**Exercise: electron affinity, ionisation energy and minimum direct gap for a set of films with (110) faces**

For this exercise we take 9 films with (110) faces and tabulate their electron affinity, ionisation energy and minimum direct gap. Every value was calculated with HSE06@PBE, using GPAW 26.7.0. It should be borne in mind that the atomic positions and cell shapes come from a prior relaxation with PBEsol.

| crystal | crystal structure | film | electron affinity (eV) | ionisation energy (eV) | minimum direct gap (eV) |
|---|---|---|---|---|---|
| CsCl(110) | CsCl type | 14.4 Å | 0.766 | 6.436 | 5.7 |
| ZrHfO4(110) | I4_1/a | 5.4 Å | 1.658 | 6.423 | 4.8 |
| TaBiO4(110) | I4_1/amd | 5.3 Å | 3.885 | 8.509 | 4.7 |
| NaC(110) | I4_1/acd | 11.9 Å | 1.455 | 5.872 | 4.4 |
| GeS2(110) | I-42d | 7.9 Å | 4.349 | 7.376 | 3.0 |
| CsKS(110) | half-Heusler | 13.7 Å | 1.310 | 3.942 | 2.7 |
| MgS(110) | rock salt | 5.5 Å | 3.601 | 5.375 | 1.8 |
| GaAs(110) | zinc blende | 18.1 Å | 3.800 | 5.242 | 1.5 |
| ZnSnP2(110) | I-42d | 6.0 Å | 4.940 | 5.617 | 1.0 |

As a general tendency, where the minimum direct gap is larger, the ionisation energy is higher too. This does not hold for every pair. Although the minimum direct gap of CsKS(110) (2.7 eV) is larger than that of ZnSnP2(110) (1.0 eV), the ionisation energy of CsKS(110) is lower: 3.942 eV against 5.617 eV. No crystal in the table exceeds the minimum direct gap of CsCl(110), which is 5.7 eV, and none falls below that of ZnSnP2(110), which is 1.0 eV.